Degrees of spin polarisation near the Fermi level across crystals that contain oxygen

For 6 crystals that contain oxygen, we calculated the degrees of spin polarisation near the Fermi level. The calculations used RPBE and were carried out in Quantum ESPRESSO 7.5. The crystal structures were relaxed beforehand with PBEsol. The mean atomic mass needs no simulation. Each formula determines it.

| crystal | structure | degree of spin polarisation (%) | mean atomic mass (u) |
|---|---|---|---|
| TiNbO4 | I-4m2 | 70 | 34.1 |
| InFeO3 | R-3c | 52 | 43.7 |
| AlRuSb2O6 | C2/m | 33 | 46.8 |
| GaCuO2 | P3m1 | 24 | 41.3 |
| La2HfCoO6 | P4/mmm | 19 | 61.1 |
| La2TiCoO6 | P4/mmm | 11 | 48.1 |

TiNbO4 has the highest degree of spin polarisation near the Fermi level in the table. The lowest belongs to La2TiCoO6. Look down the table, and a pattern appears. A higher degree of spin polarisation near the Fermi level generally goes with a lower mean atomic mass. The tendency does not hold for InFeO3 and GaCuO2. Of the two, InFeO3 has the higher degree of spin polarisation near the Fermi level, at 52 % compared with 24 %. But its mean atomic mass of 43.7 u is higher than the 41.3 u of GaCuO2.